On the minimum optical phonon frequency and Debye temperature of crystals of space group Cm that contain boron

The following table holds calculated minimum optical phonon frequency and Debye temperature for 8 crystals of space group Cm that contain boron. The calculations used SevenNet-0 and were run in SevenNet.

| crystal | min. optical phonon at Γ (cm⁻¹) | elastic Debye temperature (K) |
|---|---|---|
| MnFe2CoB2 | 131 | 551 |
| MnCoB | 116 | 537 |
| FeNi3B4 | 105 | 506 |
| Al4GaB3As8 | 67 | 335 |
| AlB5Sb6 | 61 | 296 |
| Al4GaB3Sb8 | 42 | 215 |
| Al2In3BP6 | 40 | 316 |
| Al2In3BAs6 | 36 | 248 |

On the whole, a higher Debye temperature goes with a higher minimum optical phonon frequency. Compare Al2In3BP6 and AlB5Sb6: the first has the higher Debye temperature, 316 K against 296 K, but its minimum optical phonon frequency is lower, 40 cm⁻¹ against 61 cm⁻¹. The Debye temperature ranges from 215 K for Al4GaB3Sb8 to 551 K for MnFe2CoB2. The 5 crystals that contain aluminium have a mean Debye temperature of 282 K, the others one of 531 K.